For 10 crystals that contain gallium, mean nearest-neighbour distance, shear modulus and bulk modulus were computed. The method was LDA, and the program was CP2K 2026.2. The table shows the results.

```json
[
  {"crystal": "YSc2GaN4 (I4/mmm)", "mean nearest-neighbour distance (Å)": 2.16, "shear modulus (GPa)": 128, "bulk modulus (GPa)": 206.63},
  {"crystal": "Ga4P3N (P-43m)", "mean nearest-neighbour distance (Å)": 2.14, "shear modulus (GPa)": 61, "bulk modulus (GPa)": 105.29},
  {"crystal": "AlGa3P4 (P-4m2)", "mean nearest-neighbour distance (Å)": 2.34, "shear modulus (GPa)": 54, "bulk modulus (GPa)": 89.78},
  {"crystal": "GaN (NiAs type)", "mean nearest-neighbour distance (Å)": 2.12, "shear modulus (GPa)": 53, "bulk modulus (GPa)": 232.06},
  {"crystal": "GaInP2 (P-4m2)", "mean nearest-neighbour distance (Å)": 2.40, "shear modulus (GPa)": 43, "bulk modulus (GPa)": 79.35},
  {"crystal": "AlGa2As2N (P3m1)", "mean nearest-neighbour distance (Å)": 2.18, "shear modulus (GPa)": 42, "bulk modulus (GPa)": 92.46},
  {"crystal": "GaIn2As2P (Cm)", "mean nearest-neighbour distance (Å)": 2.44, "shear modulus (GPa)": 35, "bulk modulus (GPa)": 66.45},
  {"crystal": "Al2GaBiAs2 (P3m1)", "mean nearest-neighbour distance (Å)": 2.48, "shear modulus (GPa)": 35, "bulk modulus (GPa)": 61.49},
  {"crystal": "GaInSbAs (P3m1)", "mean nearest-neighbour distance (Å)": 2.53, "shear modulus (GPa)": 30, "bulk modulus (GPa)": 57.31},
  {"crystal": "Al2GaAg3Se6 (C2)", "mean nearest-neighbour distance (Å)": 2.45, "shear modulus (GPa)": 20, "bulk modulus (GPa)": 66.89}
]
```

Where the bulk modulus is higher, the mean nearest-neighbour distance is mostly smaller. YSc2GaN4 does not follow this. Its bulk modulus is higher than that of Ga4P3N, 206.63 GPa against 105.29 GPa. Yet its mean nearest-neighbour distance is larger: 2.16 Å against 2.14 Å.

Limitation: the calculations do not establish that each crystal can be made. Some are purely hypothetical.